Collected here are the band gap, entropy at 298 K, transverse speed of sound and linear thermal expansion coefficient at 300 K of 9 crystals that contain tin, as obtained from PBEsol calculations in Quantum ESPRESSO.

| crystal | band gap (eV) | entropy at 298 K (J/(K·mol of atoms)) | transverse speed of sound (km/s) | linear thermal expansion at 300 K (×10⁻⁶/K) |
|---|---|---|---|---|
| SnPb3Te4 (Pm-3m) | 0.00 | 53.76 | 1.9 | 21.48 |
| SnPbTe2 (P4/mmm) | 0.00 | 52.70 | 2.0 | 21.26 |
| Sn3PbTe4 (Pm-3m) | 0.00 | 51.32 | 2.1 | 19.23 |
| PbSnS2 (R-3m) | 0.00 | 43.05 | 2.3 | 20.81 |
| SiSn2 (I4_1/amd) | 0.00 | 41.65 | 2.4 | 16.51 |
| Sr6SnPbO2 (Fm-3m) | 0.00 | 39.92 | 2.6 | 15.67 |
| Sr3SnO (Pm-3m) | 0.00 | 39.01 | 2.8 | 15.26 |
| Pd3Sn (Cu3Au type) | 0.00 | 37.79 | 2.4 | 12.06 |
| GeSnO4 (I4_1md) | 1.07 | 16.77 | 3.8 | 5.58 |

With 3.8 km/s, GeSnO4 shows the highest transverse speed of sound of the set, whereas SnPb3Te4, at 1.9 km/s, shows the lowest transverse speed of sound. In most cases, a crystal with a higher transverse speed of sound has a lower entropy at 298 K. Against this trend, Sr6SnPbO2 has a higher transverse speed of sound than Pd3Sn (2.6 km/s and 2.4 km/s), but an entropy at 298 K that is higher, 39.92 J/(K·mol of atoms) as opposed to 37.79 J/(K·mol of atoms).